We calculated the shear modulus and minimum direct gap of 11 crystals that contain phosphorus with PBE in VASP 6.6.1, and the table collects the results.

```json
[
  {"crystal": "Cs4VInP4", "structure": "I222", "shear modulus (GPa)": 5, "minimum direct gap (eV)": 0.3},
  {"crystal": "Li3PSe4", "structure": "I-42m", "shear modulus (GPa)": 10, "minimum direct gap (eV)": 1.9},
  {"crystal": "Na2LiInP2", "structure": "P-4m2", "shear modulus (GPa)": 23, "minimum direct gap (eV)": 0.4},
  {"crystal": "AlIn3As3P", "structure": "Pm", "shear modulus (GPa)": 30, "minimum direct gap (eV)": 0.2},
  {"crystal": "AlIn2As2P", "structure": "Cm", "shear modulus (GPa)": 32, "minimum direct gap (eV)": 0.5},
  {"crystal": "Sr4P2O", "structure": "I4/mmm", "shear modulus (GPa)": 33, "minimum direct gap (eV)": 1.3},
  {"crystal": "CaCd2P2", "structure": "P-3m1", "shear modulus (GPa)": 35, "minimum direct gap (eV)": 0.8},
  {"crystal": "Al2SbP", "structure": "P-4m2", "shear modulus (GPa)": 36, "minimum direct gap (eV)": 0.6},
  {"crystal": "AlGaSbP", "structure": "I2_12_12_1", "shear modulus (GPa)": 37, "minimum direct gap (eV)": 0.4},
  {"crystal": "Ga2InP3", "structure": "P6_3mc", "shear modulus (GPa)": 41, "minimum direct gap (eV)": 0.8},
  {"crystal": "SrGa2P2", "structure": "P6_3/mmc", "shear modulus (GPa)": 44, "minimum direct gap (eV)": 0.3}
]
```

Among these crystals, AlIn3As3P has the smallest minimum direct gap, 0.2 eV, while that of Li3PSe4 is largest, 1.9 eV. Knowing the minimum direct gap of a crystal in this table says little about its shear modulus. The 5 crystals that contain indium have a mean minimum direct gap of 0.4 eV, the others one of 0.9 eV.